# Table of density, elastic constant C44 and lattice parameter a: crystals of space group P3m1 that contain phosphorus

Below are 13 crystals of space group P3m1 that contain phosphorus. Their density, elastic constant C44 and lattice parameter a come from SevenNet-l3i5 calculations run in SevenNet.

| crystal | density (g/cm³) | C44 (GPa) | a (Å) |
|---|---|---|---|
| In2TlP3 | 5.4 | 29 | 4.23 |
| AlGa3In2P6 | 4.0 | 32 | 3.99 |
| Al2InAsP2 | 3.6 | 27 | 4.03 |
| Ga3SbAsP | 4.9 | 26 | 4.10 |
| TaNbMo2P4 | 8.0 | 141 | 3.30 |
| Ta2WMoP4 | 10.4 | 145 | 3.29 |
| AlGaInP3 | 3.7 | 31 | 3.99 |
| Ga2InAs2P | 4.9 | 27 | 4.11 |
| Ga6As5P | 4.9 | 27 | 4.03 |
| Al3AsP2 | 2.8 | 33 | 3.94 |
| Al3SbAsP | 3.5 | 26 | 4.10 |
| GaInP2 | 4.3 | 31 | 4.06 |
| Al3As2P | 3.2 | 30 | 3.99 |

On the whole, the elastic constant C44 falls as the lattice parameter a rises: where the lattice parameter a is larger, the elastic constant C44 tends to be lower. Compare In2TlP3 and Ga3SbAsP: the lattice parameter a is 4.23 Å for In2TlP3 and 4.10 Å for Ga3SbAsP, while the elastic constant C44 is 29 GPa and 26 GPa. So here the larger lattice parameter a goes with the higher elastic constant C44. The 7 crystals that contain arsenic have a mean elastic constant C44 of 28 GPa, the others one of 68 GPa.

A calculation of this type cannot show that a crystal can be made. Several of the crystals here are so far only on paper.